### Computed minimum optical phonon frequency and maximum zone-centre phonon frequency without LO shift for crystals of two elements

For 6 crystals of two elements, the minimum optical phonon frequency and maximum zone-centre phonon frequency without LO shift were calculated with SevenNet-l3i5, using SevenNet 0.13.0, and are collected in the table. Unlike the other columns, the mean atomic mass follows from the formula alone.

| crystal | structure | min. optical phonon at Γ (cm⁻¹) | mean atomic mass (u) | max. phonon at Γ, no LO shift (cm⁻¹) |
|---|---|---|---|---|
| Ni2Si | antifluorite | 209.60 | 48.49 | 335.45 |
| PtMo | Pmma | 48.06 | 145.52 | 191.75 |
| LaAu | Cmcm | 36.89 | 167.94 | 101.12 |
| Al2S3 | R-3c | 161.80 | 30.03 | 407.50 |
| PdRu | P4/mmm | 121.44 | 103.75 | 219.97 |
| ZnAg3 | Cu3Au type | 78.77 | 97.25 | 150.87 |

Where the minimum optical phonon frequency is higher, the maximum zone-centre phonon frequency without LO shift is usually higher too. One exception is given by Ni2Si and Al2S3, with values of minimum optical phonon frequency of 209.60 cm⁻¹ and 161.80 cm⁻¹ and values of maximum zone-centre phonon frequency without LO shift of 335.45 cm⁻¹ and 407.50 cm⁻¹. Here the crystal with the higher minimum optical phonon frequency, Ni2Si, has the lower maximum zone-centre phonon frequency without LO shift. The highest minimum optical phonon frequency in the table is found for Ni2Si (209.60 cm⁻¹), the lowest for LaAu (36.89 cm⁻¹).